Mean nearest-neighbour distance, longitudinal speed of sound and elastic constant C11 of crystals that contain hafnium: calculated values

This table collects mean nearest-neighbour distance, longitudinal speed of sound and elastic constant C11 for 11 crystals that contain hafnium, all obtained from MACE-MPA-0 calculations in MACE.

```
crystal        structure  mean nearest-neighbour distance (Å)  longitudinal speed of sound (km/s)  C11 (GPa)
HfMn           CsCl type                               2.7471                               4.348      236.6
HfZn2        cubic Laves                               2.7418                               4.217      191.0
Hf5B4N              R-3m                               2.3856                               5.198      280.7
Hf2Nb3C5            R-3m                               2.2698                               7.543      537.6
HfWC2             P4/mmm                               2.2422                               6.525      621.8
Ba2HfTiO6         P4/mmm                               2.1967                               6.450      299.3
Hf2Nb3VN6           P3m1                               2.1833                               6.277      386.1
La4Zr2HfO12          R-3                               2.1562                               5.759      280.6
HfVN2               P3m1                               2.1470                               6.184      394.8
HfCr2N3           I4/mmm                               2.0127                               5.421      358.3
Mg4HfGeO8           P3m1                               1.9206                               5.521      139.9
```

- The longitudinal speed of sound ranges from 4.217 km/s for HfZn2 to 7.543 km/s for Hf2Nb3C5.
- Crystals with a higher elastic constant C11 mostly have a higher longitudinal speed of sound as well.
- One exception is HfMn against Mg4HfGeO8: HfMn has the higher elastic constant C11 (236.6 GPa against 139.9 GPa), yet its longitudinal speed of sound is lower (4.348 km/s against 5.521 km/s).

Calculations of this kind say nothing about whether each crystal can be made, and some of these crystals exist only on paper.